Results for films that contain sulfur: surface energy, mean nearest-neighbour distance, minimum direct gap and electron affinity

The following table gives the surface energy, mean nearest-neighbour distance, minimum direct gap and electron affinity for 8 films that contain sulfur. The values are results of PBE calculations run in VASP 6.6.1.

```
crystal	crystal structure	film	surface energy (J/m²)	mean nearest-neighbour distance (Å)	minimum direct gap (eV)	electron affinity (eV)
BaS(001)	rock salt	19.3 Å	0.31	3.163	2.11	2.1
CdS(10-10)	wurtzite	10.9 Å	0.32	2.509	1.45	4.5
Zn3SO2(110)	Cmc2_1	5.2 Å	0.52	1.993	2.00	4.3
SnS(110)	Pnma	3.8 Å	0.20	2.588	1.15	4.2
Zn3TeSeS(010)	Cm	8.2 Å	0.26	2.390	1.97	3.7
Mg2ZnCdS4(11-20)	P3m1	6.0 Å	0.46	2.383	2.65	3.5
Zn5Te2Se2S(11-20)	R3m	8.3 Å	0.21	2.441	1.74	3.8
HfTiS4(010)	Pc	6.2 Å	0.19	2.357	1.28	5.3
```

In general, the minimum direct gap is larger where the surface energy is higher. The trend does not hold for all pairs. The surface energy of CdS(10-10) is higher than that of Zn3TeSeS(010) (0.32 J/m² against 0.26 J/m²), but its minimum direct gap is smaller (1.45 eV against 1.97 eV).